Computed energy above the bulk and band gap for sheets that contain selenium

Below are 7 sheets that contain selenium. The columns give their energy above the bulk and band gap. These values come from LDA calculations in GPAW.

| crystal | form | energy above the bulk (J/m²) | band gap (eV) |
|---|---|---|---|
| GaInSe2 | single layer | 0.17 | 1.68 |
| ScAlSe3 | single layer | 0.27 | 1.06 |
| WTeSe | 2 layers | 0.24 | 0.76 |
| HfSeS | 4 layers | 0.22 | 0.37 |
| TiSe2 | 2 layers | 0.33 | 0.00 |
| TaSe2 | 5 layers | 0.25 | 0.00 |
| PtSe2 | 4 layers | 0.43 | 0.00 |

Crystals with a larger band gap mostly have a lower energy above the bulk. This is a tendency, not a strict rule. An exception: ScAlSe3 has a band gap of 1.06 eV, above the 0.37 eV of HfSeS. Its energy above the bulk, 0.27 J/m², is higher than the 0.22 J/m² of HfSeS.